The data set covers 19 films with (110) faces. Their density of states near the Fermi level, work function and surface energy are computed values, from PBE calculations run in GPAW.

| crystal | crystal structure | film | DOS within 0.2 eV of the Fermi level (states/eV per atom) | work function (eV) | surface energy (J/m²) |
|---|---|---|---|---|---|
| LuH2(110) | fluorite | 10.6 Å | 0.2 | 1.99 | 1.2 |
| HfTi3N4(110) | P4/mmm | 8.7 Å | 0.5 | 2.53 | 1.3 |
| LaIr2As2(110) | P4/nmm | 4.3 Å | 0.4 | 3.42 | 0.8 |
| YRuBi(110) | half-Heusler | 11.8 Å | 1.2 | 3.55 | 0.9 |
| NbVC2(110) | P4/mmm | 4.4 Å | 0.5 | 3.59 | 1.4 |
| MgIn(110) | P4/mmm | 6.9 Å | 0.6 | 3.85 | 0.6 |
| VAl(110) | P4/mmm | 15.1 Å | 0.7 | 4.28 | 1.8 |
| HfPd2(110) | I4/mmm | 7.3 Å | 0.6 | 4.32 | 1.4 |
| ZnFeNiSn(110) | P4mm | 6.4 Å | 0.7 | 4.43 | 0.7 |
| NbAlRu2(110) | Heusler | 8.7 Å | 0.6 | 4.47 | 2.5 |
| ZnNi(110) | P4/mmm | 7.7 Å | 0.5 | 4.47 | 1.6 |
| TiCoAuMo(110) | P4mm | 6.7 Å | 1.3 | 4.49 | 1.8 |
| IrMo(110) | Pmma | 5.9 Å | 1.1 | 4.51 | 3.1 |
| TaAlRu2(110) | P4/mmm | 6.6 Å | 0.8 | 4.65 | 2.4 |
| Ta(110) | bcc | 9.4 Å | 1.3 | 4.77 | 2.3 |
| Fe3Co2Ni(110) | P4/mmm | 8.1 Å | 0.7 | 4.78 | 2.0 |
| GaCo(110) | CsCl type | 8.1 Å | 0.8 | 4.83 | 1.4 |
| AlCo(110) | CsCl type | 18.1 Å | 0.5 | 4.88 | 2.1 |
| CoRh(110) | P4/mmm | 7.5 Å | 1.6 | 4.88 | 2.3 |

Sorting the table by surface energy shows that the work function is mostly larger where the surface energy is higher, though not in every case. The trend does not hold for NbAlRu2(110) and GaCo(110). Although NbAlRu2(110) has the higher surface energy of the two (2.5 J/m² versus 1.4 J/m²), its work function of 4.47 eV is smaller than that of GaCo(110) (4.83 eV).

IrMo(110) is a further exception: its surface energy of 3.1 J/m² is higher than the 2.1 J/m² of AlCo(110), yet its work function of 4.51 eV is smaller than that of AlCo(110) (4.88 eV). Averaged over the 5 entries that contain cobalt, the work function is 4.77 eV, compared with 3.92 eV for the rest.